The following table holds density, formation energy and volume per atom of 9 crystals of three elements, as computed with r2SCAN+SOC in the unnamed code. The mean atomic mass is not a calculated result. It follows directly from the formula.

```
crystal   structure  density (g/cm³)  formation energy (eV/atom)  mean atomic mass (u)  volume per atom (Å³)
V2AlC          R-3m             4.84                       -0.52                  35.2                12.076
Na7Ag2P3       C2/m             1.77                       -0.26                  39.1                36.674
TiNbN2         Pmm2             6.81                       -1.43                  42.2                10.294
Na2CdGe       F-43m             4.57                       -0.14                  57.8                20.976
InCu2N         R-3m             7.88                        0.51                  64.0                13.490
VW2Si6         Fmmm             8.24                       -0.33                  65.2                13.154
SiGe4Sn3      P-43m             5.25                        0.06                  84.3                26.690
Hf2TaC3      I4/mmm            13.30                       -1.03                  95.7                11.941
In7Au4Pd      P-43m            10.37                       -0.28                 141.5                22.663
```

We see a general tendency for a higher formation energy to go with a larger volume per atom. Not every pair follows the pattern. For InCu2N and Na7Ag2P3, the formation energies are 0.51 eV/atom and -0.26 eV/atom, so InCu2N has the higher formation energy, yet the volumes per atom are 13.490 Å³ and 36.674 Å³, and the volume per atom of InCu2N is the smaller one. The volume per atom is largest for Na7Ag2P3 (36.674 Å³) and smallest for TiNbN2 (10.294 Å³).